### Minimum direct gaps calculated for crystals of space group P3m1

For 17 crystals of space group P3m1 we calculated the minimum direct gaps with r2SCAN, using GPAW. The results are collected in the table below. The crystal structures used in these calculations had previously been relaxed with PBE. The mean atomic mass is not a calculated quantity but follows directly from the chemical formula.

```
crystal    minimum direct gap (eV)  mean atomic mass (u)
TiSiC2                         1.7                  25.0
Zn3CdS4                        2.0                  54.6
BeCdTeSe                       1.7                  82.0
NaCuCl2                        1.3                  39.4
Zn3Se2S                        1.8                  64.4
AlGaIn2N4                      0.7                  47.8
MgGeN2                         0.4                  31.2
MgZnTe2                        1.8                  86.2
ZnCdHgTe3                      0.4                 126.9
Si3Ge                          0.9                  39.2
GaIn2As2P                      0.2                  80.0
ZnPb2Te2S                      1.4                 127.8
MgZnSe2                        2.1                  61.9
GaIn2P3                        0.8                  65.4
Si7Ge5                         1.0                  46.6
MgZnS2                         2.9                  38.5
ZnSiN2                         1.1                  30.4
```

MgZnS2 shows the largest minimum direct gap (2.9 eV) and GaIn2As2P the smallest (0.2 eV). No clear relationship between the minimum direct gap and the mean atomic mass is apparent in this table.